A computational survey of lattice parameter b and volume per atom in crystals of space group Pmc2_1

The table lists the lattice parameter b and volume per atom of 9 crystals of space group Pmc2_1, calculated at the TPSS level with VASP.

```
crystal   b (Å)  volume per atom (Å³)
TiIrSi2   4.672                  14.0
TaIrSi2   4.672                  14.5
InAlN2    5.805                  13.0
GaInN2    5.905                  13.7
Pt2SiGe   6.066                  15.8
PdPtSiGe  6.134                  15.7
ScInN2    6.168                  15.2
PtIrGe2   6.216                  16.0
Pd2SiGe   6.269                  15.4
```

The volume per atom generally follows the lattice parameter b, being larger in crystals whose lattice parameter b is larger. This tendency is not without exceptions. Although GaInN2 has the larger lattice parameter b (5.905 Å against 4.672 Å for TaIrSi2), its volume per atom of 13.7 Å³ is smaller than that of TaIrSi2, 14.5 Å³. Separating the 3 crystals that contain iridium from the rest gives mean lattice parameter b values of 5.187 Å and 6.058 Å, respectively.